Table of crystals that contain tin with maximum zone-centre phonon frequency without LO shift, minimum optical phonon frequency and Debye temperature

What follows is a table of 11 crystals that contain tin. The maximum zone-centre phonon frequency without LO shift, minimum optical phonon frequency and Debye temperature in it were calculated at the PET-OMAD-S level with UPET 0.3.1.

```
crystal	max. phonon at Γ, no LO shift (cm⁻¹)	min. optical phonon at Γ (cm⁻¹)	elastic Debye temperature (K)
Ag2HgSnTe3S (Cc)	287.85	17.60	149.3
SiSn (Imm2)	411.78	62.16	255.8
Zn3SnTe4 (P4/mmm)	142.53	-34.02	195.6
HfGeSnC (P3m1)	655.43	59.75	278.7
LiMgSn (P6_3/mmc)	295.25	29.69	246.6
Si5Sn3 (C2/c)	464.01	57.42	314.6
LuNi2Sn (Heusler)	162.84	97.19	266.9
Tl2SnSe3 (P-1)	240.93	16.56	94.2
Cu2AgSn (P2_1/m)	193.41	63.61	239.2
Si4GeSn2C5 (Pm)	816.20	81.04	632.7
SnPb2SeS2 (P-3m1)	201.36	40.06	209.0
```

If you sort by Debye temperature, Si4GeSn2C5 comes out on top with 632.7 K and Tl2SnSe3 at the bottom with 94.2 K. There is a general tendency for the minimum optical phonon frequency to be higher when the Debye temperature is higher, but it is a tendency, not a strict rule. Compare Si5Sn3 with Cu2AgSn. Although Si5Sn3 has the higher Debye temperature, 314.6 K against 239.2 K, its minimum optical phonon frequency of 57.42 cm⁻¹ is lower than that of Cu2AgSn, 63.61 cm⁻¹. The 3 crystals that contain silicon have a mean Debye temperature of 401.0 K, and the rest have a mean of 209.9 K. A quick word on the table: negative phonon frequencies are really imaginary frequencies, written with a minus sign by convention. Any such mode means that the structure isn't stable in this form.